This file holds distance to the site's neighbours and change in volume per atom for 13 point defects in crystals that contain oxygen. The values come from MACE-MPA-0+D3(BJ) calculations run in MACE.

```
crystal	crystal structure	defect	mean distance to neighbours (Å)	change in volume (%)
LaYTa2O8	P2	P-doped, cell of 24 atoms	2.36	3.4
SrAl4O7	C2/c	Pb-doped, cell of 48 atoms	2.29	2.6
La2Lu2Y2O9	P3m1	N-doped, cell of 45 atoms	2.25	0.3
Ba2ZrHfO6	P4/mmm	16.7% N	2.12	1.0
BaTiO3	Amm2	25% Zr	2.11	4.3
Li2NbCo3O8	P6_3mc	Ni-doped, cell of 28 atoms	2.07	0.9
Ta2O5	Cmmm	F-doped, cell of 28 atoms	2.04	0.2
SiGeO4	Cmmm	Ag-doped, −1.5% biaxial strain in the (001) plane, cell of 48 atoms	2.01	1.8
GeO2	C2	Sb-doped, cell of 24 atoms	2.00	3.2
YTaO4	P2/c	Ru-doped, cell of 24 atoms	1.99	0.2
TaAlO4	Pbcn	W-doped, cell of 48 atoms	1.96	-0.3
GaInO3	P6_3/mmc	12.5% Al	1.89	-0.8
ZnSiO3	R3m	16.7% N	1.80	-0.2
```

In most cases, the distance to the site's neighbours is larger where the change in volume per atom is larger. This is a tendency, not a rule. Sb-doped GeO2 is an exception. Its change in volume per atom is larger than that of N-doped La2Lu2Y2O9 (3.2 % against 0.3 %). Yet its distance to the site's neighbours is smaller: 2.00 Å against 2.25 Å. Among these crystals, the distance to the site's neighbours of P-doped LaYTa2O8 is largest, at 2.36 Å. The distance to the site's neighbours of ZnSiO3 with 16.7% N is smallest, at 1.80 Å. For the 3 crystals that contain yttrium, the distance to the site's neighbours averages 2.20 Å. For the remaining crystals it averages 2.03 Å.